## Results: Debye temperature, Young's modulus and Poisson's ratio of crystals of three elements

For 10 crystals of three elements, we calculated the Debye temperature, Young's modulus and Poisson's ratio with PET-OMat-S in UPET 0.3.1, and the results are collected below.

```
crystal,elastic Debye temperature (K),Young's modulus (GPa),Poisson's ratio
GePb6C (Cm),102,22,0.38
Pt2SiGe (P4mm),250,124,0.37
GePb5C4 (Imm2),256,103,0.24
Zr2Hf2N3 (R3m),426,245,0.29
FeRuSi4 (Pmma),569,234,0.27
Ti2Nb4C3 (P-3m1),422,165,0.35
HfNbO4 (P2_12_12),432,180,0.35
Ga2FeO4 (spinel),510,171,0.33
Li5MgP (P4/mmm),403,30,0.28
CoNiAs2 (Pmma),368,149,0.33
```

There is a general tendency here: where the Young's modulus is higher, the Debye temperature is usually higher as well. One exception is Pt2SiGe against Li5MgP: Pt2SiGe has the higher Young's modulus (124 GPa against 30 GPa), yet its Debye temperature is lower, at 250 K compared with 403 K.

The Young's modulus is highest for Zr2Hf2N3 and lowest for GePb6C, at 245 GPa and 22 GPa respectively. Taking only the 3 crystals that contain germanium, the mean Young's modulus is 83 GPa. For the others it is 168 GPa.